### Calculated ionisation energy and electron affinity for films with (100) faces

Using LDA in CP2K 2026.2, we computed the ionisation energy and electron affinity of 20 films with (100) faces. The table summarizes these results. All structures had been relaxed with PBEsol before these calculations.

| crystal | crystal structure | film | ionisation energy (eV) | electron affinity (eV) |
|---|---|---|---|---|
| Mg2SiSnN4(100) | I-4 | 11.8 Å | 5.64 | 5.435 |
| GaIn2As3(100) | I-4m2 | 8.4 Å | 4.93 | 4.154 |
| LaCoSi(100) | P4/nmm | 4.0 Å | 3.24 | 3.207 |
| Mg4ZnO5(100) | C2/m | 8.6 Å | 4.77 | 4.738 |
| GaInSe2(100) | Pmn2_1 | 9.9 Å | 5.59 | 4.774 |
| Te8Se(100) | C2 | 3.7 Å | 5.18 | 4.182 |
| SnO2(100) | rutile | 11.9 Å | 8.41 | 7.123 |
| Si2GeC(100) | Pmn2_1 | 10.2 Å | 4.97 | 4.681 |
| SiGeO4(100) | Pmn2_1 | 4.2 Å | 7.52 | 7.236 |
| Al4GaP5(100) | Imm2 | 5.8 Å | 5.66 | 5.357 |
| KLaTi2O6(100) | I-42m | 8.2 Å | 6.41 | 4.141 |
| AlIn2As3(100) | Imm2 | 8.4 Å | 5.15 | 4.034 |
| SiGe4(100) | C2/m | 5.7 Å, H-capped | 4.80 | 3.160 |
| TiO2(100) | P4_2/mnm | 11.5 Å | 7.91 | 5.939 |
| Pb5Te2Se3(100) | C2/m | 6.4 Å | 4.89 | 4.132 |
| AlGaInN3(100) | C2/m | 7.5 Å | 6.67 | 6.605 |
| ScInO3(100) | C2/m | 11.5 Å | 6.51 | 4.574 |
| YAl4N5(100) | C2/m | 13.0 Å | 5.50 | 5.422 |
| AlGa2SbAs2(100) | Pmn2_1 | 4.1 Å | 5.29 | 3.855 |
| KGaF4(100) | I-4m2 | 14.9 Å | 8.96 | 4.525 |

- In most cases, the crystals with a higher ionisation energy also have a larger electron affinity.
- AlGa2SbAs2(100) and Mg4ZnO5(100) run against this trend. AlGa2SbAs2(100) has the higher ionisation energy (5.29 eV against 4.77 eV). Yet its electron affinity is smaller (3.855 eV against 4.738 eV).
- KGaF4(100) has the highest ionisation energy in the table, at 8.96 eV. LaCoSi(100) has the lowest, at 3.24 eV.
- We separate the 6 crystals that contain oxygen from the rest. Their mean ionisation energy is 6.92 eV, against 5.46 eV for the others.